Crystals that contain tantalum, with calculated mean nearest-neighbour distance, shear modulus and Poisson's ratio

Listed here are 19 crystals that contain tantalum together with their mean nearest-neighbour distance, shear modulus and Poisson's ratio. The values were computed with PET-OMAD-S in UPET.

| crystal | structure | mean nearest-neighbour distance (Å) | shear modulus (GPa) | Poisson's ratio |
|---|---|---|---|---|
| Ta7W | Im-3m | 2.82 | 24.75 | 0.44 |
| TaCu | R-3m | 2.76 | 36.70 | 0.41 |
| TaNb2Ru3 | P4/mmm | 2.70 | 60.73 | 0.38 |
| TaC | zinc blende | 2.08 | 71.97 | 0.36 |
| Ta3NbRu4Sb4 | P-43m | 2.65 | 59.12 | 0.36 |
| TaMoN | P3m1 | 2.12 | 102.32 | 0.34 |
| HfTaNb2C2 | P3m1 | 2.20 | 71.82 | 0.33 |
| TaRu3 | Cu3Au type | 2.72 | 124.03 | 0.31 |
| Ta2C | CdI2 type | 2.18 | 109.95 | 0.30 |
| Zr3Ta2Nb2N7 | R3m | 2.21 | 128.77 | 0.29 |
| TaNbC2 | Cm | 2.21 | 147.47 | 0.28 |
| TaNb2C3 | I4/mmm | 2.21 | 146.65 | 0.28 |
| Ta2AsP | Pc | 2.54 | 99.68 | 0.28 |
| TaNb2VC4 | I-4m2 | 2.17 | 150.24 | 0.28 |
| Sc3Ta3Ga2N2 | Amm2 | 2.28 | 76.28 | 0.28 |
| TaW2CN2 | Amm2 | 2.18 | 188.92 | 0.27 |
| ZrTaC2 | P4/mmm | 2.26 | 161.89 | 0.24 |
| Ti3Ta2NbC6 | P2/m | 2.16 | 161.46 | 0.24 |
| HfTaSi4 | F222 | 2.58 | 110.87 | 0.21 |

Of all entries, TaW2CN2 has the highest shear modulus (188.92 GPa) and Ta7W the lowest (24.75 GPa). A higher Poisson's ratio mostly goes together with a lower shear modulus in this table. One departure from this concerns TaRu3 and Sc3Ta3Ga2N2. Although the Poisson's ratio of TaRu3 is higher, at 0.31 against 0.28, its shear modulus is higher, at 124.03 GPa against 76.28 GPa. Likewise, TaNb2VC4 has the higher Poisson's ratio when compared with HfTaSi4, with 0.28 against 0.21. Its shear modulus is nevertheless higher: 150.24 GPa for TaNb2VC4 and 110.87 GPa for HfTaSi4. Averaged over the 9 crystals that contain carbon, the shear modulus is 134.49 GPa, against 82.33 GPa for the remaining crystals.